This table collects calculated band gap and electron affinity for 7 films that contain oxygen. The method throughout is N12-SX, and the program is VASP 6.6.1. Before these calculations, the structures had been relaxed with another method, HSE06.

```
crystal,crystal structure,film,band gap (eV),electron affinity (eV)
RbReO4(001),I4_1/a,13.0 Å,6.0,2.7
LaTaO4(110),Cmc2_1,11.4 Å,5.5,1.1
Sc6TeO12(11-20),R-3,9.2 Å,4.7,1.5
MgVO3(110),Cmcm,14.0 Å,3.3,2.1
AlCuO2(10-10),P6_3/mmc,4.9 Å,2.8,2.3
LaZnPO(100),P4/nmm,12.0 Å,1.9,2.1
Mg4VO5(001),I4/m,4.2 Å,1.3,1.3
```

The largest electron affinity in the table belongs to RbReO4(001) (2.7 eV). The smallest electron affinity belongs to LaTaO4(110) (1.1 eV). The electron affinity does not follow the band gap in any clear way across the crystals listed.